**Films that contain arsenic: surface energy, electron affinity and mean nearest-neighbour distance**

Calculated with PBEsol in VASP 6.6.1, the surface energy, electron affinity and mean nearest-neighbour distance of 13 films that contain arsenic are collected in the table below.

```
crystal             crystal structure    film  surface energy (J/m²)  electron affinity (eV)  mean nearest-neighbour distance (Å)
Al4SbAs3(010)                      Cm   6.2 Å                  0.771                    5.13                                 2.48
Al3Sb2As(11-20)                  P3m1   6.4 Å                  0.667                    5.04                                 2.56
Al5As4P(100)                      I-4   4.5 Å                  1.004                    4.89                                 2.40
GaIn4As5(11-20)                   R3m   6.4 Å                  0.579                    4.60                                 2.58
Al2SbAs(11-20)                    R3m  10.5 Å                  0.640                    4.58                                 2.50
Al2GaAs2P(100)                   Imm2   7.9 Å                  0.811                    4.29                                 2.39
Ga2InAs3(010)                  Cmc2_1  10.6 Å                  0.544                    4.07                                 2.46
Al4GaSb2As3(11-20)                R3m   4.2 Å                  0.545                    3.82                                 2.47
Al2Ga3SbAs4(11-20)                R3m   4.1 Å                  0.539                    3.76                                 2.43
GaIn2SbAs2(11-20)                P3m1   4.3 Å                  0.384                    3.74                                 2.54
Ga2In3As5(11-20)                  R3m   4.2 Å                  0.459                    3.69                                 2.48
Ga3In2As5(010)                     Cm   4.1 Å                  0.497                    3.68                                 2.44
Sr3As4(010)                      Fdd2   4.4 Å                  0.551                    2.39                                 2.75
```

Taken over the whole table, a larger electron affinity is mostly found together with a higher surface energy. An exception is Sr3As4(010) against Al2Ga3SbAs4(11-20): Sr3As4(010) has the higher surface energy of the two (0.551 J/m² against 0.539 J/m²), yet its electron affinity of 2.39 eV is smaller than that of Al2Ga3SbAs4(11-20) (3.76 eV). Also at odds with the tendency are Al5As4P(100) and Al4SbAs3(010). With 1.004 J/m² against 0.771 J/m², Al5As4P(100) has the higher surface energy, while its electron affinity is smaller (4.89 eV compared with 5.13 eV for Al4SbAs3(010)). The highest surface energy in the table belongs to Al5As4P(100) (1.004 J/m²), the lowest to GaIn2SbAs2(11-20) (0.384 J/m²).